# Surface energy and mean nearest-neighbour distance across a set of films with (100) faces

Here we look at 11 films with (100) faces. For each one, the surface energy and mean nearest-neighbour distance were computed with PET-OMAD-S, using UPET 0.3.1, and the results are collected in the table.

<table>
<tr><th>crystal</th><th>crystal structure</th><th>film</th><th>surface energy (J/m²)</th><th>mean nearest-neighbour distance (Å)</th></tr>
<tr><td>RuB2(100)</td><td>Pmmn</td><td>7.1 Å</td><td>2.768</td><td>1.87</td></tr>
<tr><td>MgGa2SiN4(100)</td><td>I-42m</td><td>9.1 Å</td><td>3.200</td><td>1.82</td></tr>
<tr><td>Li2Au5(100)</td><td>C2/m</td><td>4.7 Å</td><td>0.885</td><td>2.73</td></tr>
<tr><td>GaRu2P(100)</td><td>P2_1</td><td>9.5 Å</td><td>2.217</td><td>2.33</td></tr>
<tr><td>NbCrN(100)</td><td>P4/nmm</td><td>7.6 Å</td><td>3.050</td><td>2.00</td></tr>
<tr><td>Pb5SeS4(100)</td><td>I4/mmm</td><td>8.3 Å</td><td>0.335</td><td>2.76</td></tr>
<tr><td>Al6Cu(100)</td><td>C2/m</td><td>13.3 Å</td><td>1.090</td><td>2.66</td></tr>
<tr><td>NiPtGe2(100)</td><td>Pmn2_1</td><td>3.6 Å</td><td>1.223</td><td>2.43</td></tr>
<tr><td>NbMo(100)</td><td>Cmmm</td><td>8.1 Å</td><td>3.107</td><td>2.67</td></tr>
<tr><td>Al2In3P5(100)</td><td>I-4m2</td><td>6.1 Å</td><td>0.849</td><td>2.44</td></tr>
<tr><td>Al4CuRu(100)</td><td>I422</td><td>5.9 Å</td><td>1.849</td><td>2.47</td></tr>
</table>

Start by finding the ends of the range. MgGa2SiN4(100) has the highest surface energy in the table, 3.200 J/m², and Pb5SeS4(100) has the lowest surface energy, 0.335 J/m². A crystal with a larger mean nearest-neighbour distance will, more often than not, have a lower surface energy. NbMo(100) and NiPtGe2(100) run against this tendency. NbMo(100) has the larger mean nearest-neighbour distance of the two (2.67 Å and 2.43 Å), while its surface energy is higher (3.107 J/m² and 1.223 J/m²). Judging by mean nearest-neighbour distance alone, you might expect the trend to hold for Al6Cu(100) and Al2In3P5(100), since Al6Cu(100) has the larger mean nearest-neighbour distance (2.66 Å against 2.44 Å). It does not hold here either: the surface energy of Al6Cu(100), 1.090 J/m², is higher than the 0.849 J/m² found for Al2In3P5(100). Al6Cu(100) and NbMo(100) have nearly the same mean nearest-neighbour distance, 2.66 Å and 2.67 Å, but clearly different surface energy: 1.090 J/m² against 3.107 J/m².